Results for single layers: ionisation energy, electron affinity and band gap

We calculate ionisation energy, electron affinity and band gap for 18 single layers with vdW-DF-C09, running SIESTA 5.4.2, and list the results below.

| crystal | ionisation energy (eV) | electron affinity (eV) | band gap (eV) |
|---|---|---|---|
| PbO | 4.411 | 1.8 | 2.6 |
| GeSe | 4.630 | 3.5 | 1.2 |
| CdI2 | 5.811 | 3.1 | 2.7 |
| SnO | 5.254 | 2.3 | 3.0 |
| IO3 | 8.074 | 6.8 | 1.3 |
| ZnCl2 | 7.913 | 3.0 | 4.9 |
| YIO | 6.305 | 2.8 | 3.5 |
| WMoSe4 | 5.501 | 3.9 | 1.6 |
| MoSnO5 | 8.082 | 5.8 | 2.3 |
| PbBi2Te4 | 5.436 | 4.3 | 1.1 |
| MoO3 | 8.366 | 6.9 | 1.4 |
| Na2SnH6O6 | 6.083 | 2.1 | 4.0 |
| GeBi2Te4 | 5.239 | 4.2 | 1.1 |
| MgI2 | 5.947 | 2.2 | 3.7 |
| SnBi2Te4 | 5.164 | 4.3 | 0.9 |
| CrClO | 5.613 | 5.0 | 0.6 |
| PtSe2 | 5.819 | 4.5 | 1.3 |
| GaS | 6.197 | 3.5 | 2.7 |

Among these crystals, ZnCl2 shows the largest band gap (4.9 eV), while CrClO shows the smallest (0.6 eV). The electron affinity and the band gap tend to move in opposite directions: a larger electron affinity usually comes with a smaller band gap. Not every pair follows the pattern. For MoO3 and SnBi2Te4, the electron affinities are 6.9 eV and 4.3 eV, so MoO3 has the larger electron affinity, yet the band gaps are 1.4 eV and 0.9 eV, and the band gap of MoO3 is the larger one. Mean band gap: 1.0 eV for the 3 crystals that contain bismuth, 2.5 eV for all others.